### Table of electron affinity, mean nearest-neighbour distance, surface energy and ionisation energy: films with (010) faces

Listed below are electron affinity, mean nearest-neighbour distance, surface energy and ionisation energy of 7 films with (010) faces. All values were calculated with PBEsol using the unnamed code.

```json
[
  {"crystal": "MgZnCdO3(010)", "crystal structure": "Cm", "film": "8.3 Å", "electron affinity (eV)": 4.350, "mean nearest-neighbour distance (Å)": 1.955, "surface energy (J/m²)": 1.046, "ionisation energy (eV)": 5.66},
  {"crystal": "Al2GaAsP2(010)", "crystal structure": "Imm2", "film": "3.9 Å", "electron affinity (eV)": 3.734, "mean nearest-neighbour distance (Å)": 2.313, "surface energy (J/m²)": 0.730, "ionisation energy (eV)": 5.63},
  {"crystal": "Al3InAs4(010)", "crystal structure": "Cm", "film": "6.1 Å", "electron affinity (eV)": 4.468, "mean nearest-neighbour distance (Å)": 2.460, "surface energy (J/m²)": 0.696, "ionisation energy (eV)": 5.39},
  {"crystal": "AlGaIn2As3P(010)", "crystal structure": "Cm", "film": "8.2 Å", "electron affinity (eV)": 4.049, "mean nearest-neighbour distance (Å)": 2.442, "surface energy (J/m²)": 0.652, "ionisation energy (eV)": 5.16},
  {"crystal": "Al2Ga3InSb6(010)", "crystal structure": "Cm", "film": "13.1 Å", "electron affinity (eV)": 4.084, "mean nearest-neighbour distance (Å)": 2.659, "surface energy (J/m²)": 0.587, "ionisation energy (eV)": 4.62},
  {"crystal": "MgVO3(010)", "crystal structure": "Cmcm", "film": "5.1 Å", "electron affinity (eV)": 3.539, "mean nearest-neighbour distance (Å)": 1.815, "surface energy (J/m²)": 0.822, "ionisation energy (eV)": 4.29},
  {"crystal": "YCN(010)", "crystal structure": "C2/m", "film": "9.3 Å", "electron affinity (eV)": 2.664, "mean nearest-neighbour distance (Å)": 1.652, "surface energy (J/m²)": 1.299, "ionisation energy (eV)": 2.80}
]
```

A larger mean nearest-neighbour distance tends to go with a lower surface energy, with some exceptions. MgZnCdO3(010) and MgVO3(010) go against this tendency. The mean nearest-neighbour distance of MgZnCdO3(010) is 1.955 Å and that of MgVO3(010) is 1.815 Å, but the surface energy of MgZnCdO3(010), 1.046 J/m², is higher than that of MgVO3(010), 0.822 J/m². At the ends of the surface energy range stand Al2Ga3InSb6(010), with 0.587 J/m², and YCN(010), with 1.299 J/m².